## Selected crystals that contain hafnium and their calculated formation energy, Poisson's ratio, bulk modulus and shear modulus

This table gives calculated values of the formation energy, Poisson's ratio, bulk modulus and shear modulus for 9 crystals that contain hafnium. The calculations used RPBE and were carried out in SIESTA.

\begin{tabular}{lrrrrr}
\hline
crystal & structure & formation energy (eV/atom) & Poisson's ratio & bulk modulus (GPa) & shear modulus (GPa) \\
\hline
BaSrHfTiO6 & F-43m & -3.1882 & 0.2359 & 150.3 & 96 \\
Ba2Hf2S3O3 & Fmmm & -2.5808 & 0.2362 & 99.6 & 64 \\
HfN & WC type & -1.3582 & 0.2578 & 228.8 & 132 \\
HfN & rock salt & -1.7354 & 0.2597 & 261.6 & 150 \\
HfN & NiAs type & -1.3964 & 0.2733 & 234.4 & 125 \\
HfNbCl6 & Fm-3m & -1.4039 & 0.2890 & 51.7 & 25 \\
HfN & zinc blende & -1.5121 & 0.3077 & 190.0 & 84 \\
HfN & wurtzite & -1.3291 & 0.3842 & 180.2 & 45 \\
Hf2Co & antifluorite & -0.0336 & 0.3983 & 127.7 & 28 \\
\hline
\end{tabular}

A higher formation energy is, for the most part, accompanied by a higher Poisson's ratio. HfN (WC type) and HfN (zinc blende) do not follow the tendency. The formation energy is -1.3582 eV/atom for HfN (WC type) and -1.5121 eV/atom for HfN (zinc blende), so higher for HfN (WC type), while the Poisson's ratio of HfN (WC type) (0.2578) is lower than that of HfN (zinc blende) (0.3077). The values of the formation energy span the interval between -3.1882 eV/atom, found for BaSrHfTiO6, and -0.0336 eV/atom, found for Hf2Co.